Ionisation energy, electron affinity and minimum direct gap of films with (110) faces

This table gives calculated ionisation energy, electron affinity and minimum direct gap for 12 films with (110) faces. All values come from HSE06@PBE calculations that we run in GPAW 26.7.0. We first relax all structures with PBEsol and then carry out the calculations on them.

```
crystal          crystal structure                     film  ionisation energy (eV)  electron affinity (eV)  minimum direct gap (eV)
HgTe(110)                        –  12 Å, Te at the surface                    5.17                   4.186                    0.984
LiZnN(110)            half-Heusler                    6.9 Å                    3.82                   2.288                    1.536
SiSn(110)              zinc blende         10.6 Å, H-capped                    4.80                   3.191                    1.610
Si(110)                       C2/m         13.9 Å, H-capped                    5.04                   3.407                    2.002
SiC(110)               zinc blende          9.3 Å, H-capped                    5.71                   2.729                    2.982
Ge2N2O(110)                 Cmc2_1                    4.9 Å                    7.52                   4.276                    3.481
Mg2HgSi3N6(110)                  –  10 Å, Hg at the surface                    6.46                   3.092                    3.594
MgZnO2(110)                 P4/mmm                    8.5 Å                    5.87                   2.884                    4.274
Cs2PtH6(110)                 Fm-3m                   12.5 Å                    5.91                   1.170                    4.791
TaBO4(110)                I4_1/amd                    8.8 Å                    9.23                   3.906                    5.328
Mg2P2O7(110)                  C2/m                   15.0 Å                    8.73                   1.898                    6.872
LiAlF4(110)                  P-43m                    8.8 Å                   11.49                   2.573                    8.980
```

Most crystals follow one pattern here: the larger the minimum direct gap, the higher the ionisation energy. Compared with HgTe(110), SiSn(110) goes against the trend. It has a larger minimum direct gap, 1.610 eV instead of 0.984 eV, and still its ionisation energy of 4.80 eV is lower than the 5.17 eV of HgTe(110). The largest minimum direct gap we find is that of LiAlF4(110), 8.980 eV, and the smallest minimum direct gap is that of HgTe(110), 0.984 eV.